Calculated formation energies are given for 12 crystals of space group Pm. The calculations were done with PBE+D3(BJ) in VASP. No calculation gives the mean atomic mass. It is read from the formula.

| crystal | formation energy (eV/atom) | mean atomic mass (u) |
|---|---|---|
| W4Te7Se | -0.11 | 142 |
| W3MoTe7S | -0.17 | 131 |
| CrMoS6 | -0.21 | 43 |
| WMoTe3Se | -0.22 | 124 |
| BiSb3Te3Se3 | -0.24 | 119 |
| Bi4Se5S | -0.41 | 126 |
| TiWMo2Se8 | -0.62 | 88 |
| Nb4Te3Se2S3 | -0.82 | 84 |
| YTaSe3S3 | -0.99 | 75 |
| LuVS6 | -0.99 | 52 |
| ZnCd2SnO4 | -1.14 | 59 |
| ZnSnF6 | -2.27 | 37 |

The formation energy ranges from -2.27 eV/atom for ZnSnF6 to -0.11 eV/atom for W4Te7Se. The mean atomic mass and the formation energy tend to rise together. A higher mean atomic mass is mostly found with a higher formation energy. One exception is TiWMo2Se8 compared with CrMoS6: TiWMo2Se8 has the higher mean atomic mass of the two (88 u against 43 u), yet its formation energy is lower (-0.62 eV/atom against -0.21 eV/atom).